Calculated electron–phonon coupling constant, volume per atom and c-axis phonon-limited resistivity at 300 K of crystals that contain germanium

Listed below are 10 crystals that contain germanium and their electron–phonon coupling constant, volume per atom and c-axis phonon-limited resistivity at 300 K, each computed in the unnamed plane-wave code with r2SCAN.

```json
[
  {"crystal": "RuMoGe (P-6m2)", "electron–phonon coupling λ": 0.3, "volume per atom (Å³)": 14.487, "c-axis phonon-limited resistivity at 300 K (μΩ cm)": 16},
  {"crystal": "BaAuSi2Ge (I4mm)", "electron–phonon coupling λ": 0.5, "volume per atom (Å³)": 21.506, "c-axis phonon-limited resistivity at 300 K (μΩ cm)": 98},
  {"crystal": "ZrNiGe2 (P4/nmm)", "electron–phonon coupling λ": 0.4, "volume per atom (Å³)": 16.163, "c-axis phonon-limited resistivity at 300 K (μΩ cm)": 49},
  {"crystal": "LaRu2Ge2 (I4/mmm)", "electron–phonon coupling λ": 0.3, "volume per atom (Å³)": 18.818, "c-axis phonon-limited resistivity at 300 K (μΩ cm)": 11},
  {"crystal": "ZrCuGe2 (P4/nmm)", "electron–phonon coupling λ": 0.4, "volume per atom (Å³)": 16.493, "c-axis phonon-limited resistivity at 300 K (μΩ cm)": 41},
  {"crystal": "SrCu2Ge2 (I4/mmm)", "electron–phonon coupling λ": 0.3, "volume per atom (Å³)": 18.422, "c-axis phonon-limited resistivity at 300 K (μΩ cm)": 8},
  {"crystal": "ZrPtGe2 (P4/nmm)", "electron–phonon coupling λ": 0.7, "volume per atom (Å³)": 17.385, "c-axis phonon-limited resistivity at 300 K (μΩ cm)": 62},
  {"crystal": "Ni3Ge (P6_3/mmc)", "electron–phonon coupling λ": 0.2, "volume per atom (Å³)": 11.031, "c-axis phonon-limited resistivity at 300 K (μΩ cm)": 7},
  {"crystal": "SrIrGe3 (I4mm)", "electron–phonon coupling λ": 0.4, "volume per atom (Å³)": 20.253, "c-axis phonon-limited resistivity at 300 K (μΩ cm)": 21},
  {"crystal": "TiWGe2 (P4mm)", "electron–phonon coupling λ": 0.4, "volume per atom (Å³)": 15.521, "c-axis phonon-limited resistivity at 300 K (μΩ cm)": 51}
]
```

When the crystals are compared in pairs, the one with the larger electron–phonon coupling constant usually also has the higher c-axis phonon-limited resistivity at 300 K. This does not hold for ZrPtGe2 compared with BaAuSi2Ge. With a larger electron–phonon coupling constant, 0.7 versus 0.5, ZrPtGe2 nonetheless has a lower c-axis phonon-limited resistivity at 300 K, 62 μΩ cm versus 98 μΩ cm. The c-axis phonon-limited resistivities at 300 K range from 7 μΩ cm for Ni3Ge to 98 μΩ cm for BaAuSi2Ge.